### Calculated longitudinal speed of sound, minimum optical phonon frequency and Debye temperature for crystals that contain sulfur

For 14 crystals that contain sulfur, the longitudinal speed of sound, minimum optical phonon frequency and Debye temperature were calculated with LDA, using Quantum ESPRESSO. The results are collected in the table that follows.

| crystal | structure | longitudinal speed of sound (km/s) | min. optical phonon at Γ (cm⁻¹) | elastic Debye temperature (K) |
|---|---|---|---|---|
| LiBS2 | P3m1 | 6.46 | 123.9 | 430.48 |
| Be3CdSe3S | R3m | 5.26 | 86.6 | 361.44 |
| BaTiS3 | R3m | 5.36 | 64.3 | 341.57 |
| Cu2HgSiS4 | I-42m | 4.99 | 45.9 | 307.23 |
| Zn4TeSe2S | Amm2 | 4.47 | 44.1 | 279.86 |
| BeHgS2 | R3m | 4.36 | 55.0 | 279.53 |
| MgPb2S3 | P-3m1 | 4.18 | 51.6 | 269.61 |
| SiGeSe2S2 | C2 | 3.52 | 57.9 | 237.08 |
| CdPb2S3 | P-3m1 | 3.86 | 52.3 | 229.90 |
| ZnCd2HgS4 | P-4m2 | 4.19 | 26.0 | 226.51 |
| CdS | wurtzite | 4.27 | 41.6 | 221.35 |
| MgHgS2 | R3m | 4.07 | 42.6 | 211.31 |
| HgS | wurtzite | 3.35 | 24.3 | 164.21 |
| Hg2SeS | P3m1 | 3.17 | 21.2 | 153.68 |

As a rule, though not without exceptions, the minimum optical phonon frequency rises with the Debye temperature. The tendency does not hold everywhere. For Cu2HgSiS4, the Debye temperature is 307.23 K, above the 237.08 K of SiGeSe2S2, but the minimum optical phonon frequency of Cu2HgSiS4, 45.9 cm⁻¹, is lower than that of SiGeSe2S2, 57.9 cm⁻¹. The 6 crystals that contain mercury have a mean minimum optical phonon frequency of 35.8 cm⁻¹, the others one of 65.3 cm⁻¹.